This page gives calculated maximum gap near the Fermi level and distance to the site's neighbours for 14 point defects in crystals that contain oxygen. The calculations were done in the unnamed code at the HSE06 level.

| crystal | crystal structure | defect | max. gap near the Fermi level (eV) | mean distance to neighbours (Å) |
|---|---|---|---|---|
| SrCa4O5 | C2/m | P-doped, cell of 30 atoms | 2.1 | 2.698 |
| WO3 | P4/ncc | Rh-doped, cell of 32 atoms | 0.2 | 1.864 |
| BaTiO3 | P4mm | 12.5% Sr | 3.4 | 2.801 |
| LiLa2FeO6 | R-3 | 16.7% S | 0.9 | 2.481 |
| In2O3 | R-3c | Si-doped, cell of 30 atoms | 0.8 | 2.122 |
| ZrO2 | P2_1/c | 6.25% Ru | 2.3 | 2.141 |
| Al4CO4 | Cmc2_1 | 6.25% S | 3.3 | 2.194 |
| CaTa4O11 | P6_322 | V-doped, cell of 32 atoms | 3.7 | 1.917 |
| SiO2 | rutile | 25% Se | 3.2 | 1.964 |
| LiO | P6_3/mmc | Na-doped, cell of 72 atoms | 4.6 | 2.248 |
| HfO2 | P4_2/nmc | 6.25% V | 3.0 | 1.813 |
| BaO | NiAs type | As-doped, cell of 48 atoms | 1.3 | 3.075 |
| Bi2SeO2 | I4/mmm | 12.5% Te | 0.9 | 3.573 |
| LiTaO3 | R3c | Ag-doped, cell of 70 atoms | 2.9 | 1.990 |

In this table the distance to the site's neighbours and the maximum gap near the Fermi level do not seem to be related in any clear way. Bi2SeO2 with 12.5% Te comes out with the largest distance to the site's neighbours, at 3.573 Å, while HfO2 with 6.25% V has the smallest distance to the site's neighbours, at 1.813 Å.